The table lists 14 elemental crystals with their density, elastic constant C12 and volume per atom, calculated with SevenNet-l3i5 in SevenNet 0.13.0.

```
crystal  structure  density (g/cm³)  C12 (GPa)  volume per atom (Å³)
Si         diamond             2.28       67.8                 20.42
Al             hcp             2.72       73.8                 16.48
Sc             hcp             3.02       33.6                 24.72
C          diamond             3.50      271.4                  5.69
Ti             hcp             4.58      110.6                 17.37
Ge         diamond             5.08       43.9                 23.76
Sn         diamond             5.35       22.8                 36.82
Se           Pm-3m             5.80       66.0                 22.61
Te          P3_121             5.98       18.8                 35.42
As           Pm-3m             6.14       12.3                 20.28
Sn          I4/mmm             7.01       44.2                 28.11
Tc             hcp            11.14      266.0                 14.60
Pd             hcp            11.40      145.6                 15.51
Pt             fcc            20.60      224.1                 15.73
```

A higher elastic constant C12 tends to go with a smaller volume per atom, though not in every case. Against the tendency, the volume per atom of Sn (I4/mmm) is larger than that of As (28.11 Å³ against 20.28 Å³), although Sn (I4/mmm) has the higher elastic constant C12 (44.2 GPa against 12.3 GPa). The elastic constant C12 ranges from 12.3 GPa for As to 271.4 GPa for C.